For each of the 9 films with (10-10) faces below, the density of states near the Fermi level, mean nearest-neighbour distance and surface energy were calculated with LDA, using SIESTA.

```json
[
  {"crystal": "TaN(10-10)", "crystal structure": "NiAs type", "film": "10.1 Å", "DOS within 0.2 eV of the Fermi level (states/eV per atom)": 0.27, "mean nearest-neighbour distance (Å)": 2.1389, "surface energy (J/m²)": 2.57},
  {"crystal": "SiC(10-10)", "crystal structure": "NiAs type", "film": "7.4 Å", "DOS within 0.2 eV of the Fermi level (states/eV per atom)": 0.43, "mean nearest-neighbour distance (Å)": 1.9794, "surface energy (J/m²)": 3.61},
  {"crystal": "TiO(10-10)", "crystal structure": "P-62m", "film": "15.6 Å", "DOS within 0.2 eV of the Fermi level (states/eV per atom)": 0.44, "mean nearest-neighbour distance (Å)": 1.9896, "surface energy (J/m²)": 2.58},
  {"crystal": "In3Ni2(10-10)", "crystal structure": "P-3m1", "film": "7.5 Å", "DOS within 0.2 eV of the Fermi level (states/eV per atom)": 0.48, "mean nearest-neighbour distance (Å)": 2.5087, "surface energy (J/m²)": 1.71},
  {"crystal": "CuSn(10-10)", "crystal structure": "NiAs type", "film": "7.1 Å", "DOS within 0.2 eV of the Fermi level (states/eV per atom)": 0.52, "mean nearest-neighbour distance (Å)": 2.5271, "surface energy (J/m²)": 1.30},
  {"crystal": "VMoN2(10-10)", "crystal structure": "P-3m1", "film": "4.9 Å", "DOS within 0.2 eV of the Fermi level (states/eV per atom)": 0.54, "mean nearest-neighbour distance (Å)": 2.0040, "surface energy (J/m²)": 2.71},
  {"crystal": "Pb(10-10)", "crystal structure": "hcp", "film": "9.0 Å", "DOS within 0.2 eV of the Fermi level (states/eV per atom)": 0.58, "mean nearest-neighbour distance (Å)": 3.3427, "surface energy (J/m²)": 0.51},
  {"crystal": "NiS(10-10)", "crystal structure": "NiAs type", "film": "11.8 Å", "DOS within 0.2 eV of the Fermi level (states/eV per atom)": 0.67, "mean nearest-neighbour distance (Å)": 2.2823, "surface energy (J/m²)": 0.93},
  {"crystal": "NiSb(10-10)", "crystal structure": "NiAs type", "film": "6.9 Å", "DOS within 0.2 eV of the Fermi level (states/eV per atom)": 0.83, "mean nearest-neighbour distance (Å)": 2.4940, "surface energy (J/m²)": 1.34}
]
```

As a rule, though not always, a higher surface energy comes with a smaller mean nearest-neighbour distance. In3Ni2(10-10) and NiS(10-10) run against this trend. The surface energy of In3Ni2(10-10) is higher (1.71 J/m² versus 0.93 J/m²), while its mean nearest-neighbour distance is larger (2.5087 Å versus 2.2823 Å).

Among the 3 crystals that contain nickel, the surface energy averages 1.33 J/m². Among the remaining crystals it averages 2.21 J/m². Of the crystals listed, SiC(10-10) has the highest surface energy (3.61 J/m²) and Pb(10-10) the lowest (0.51 J/m²).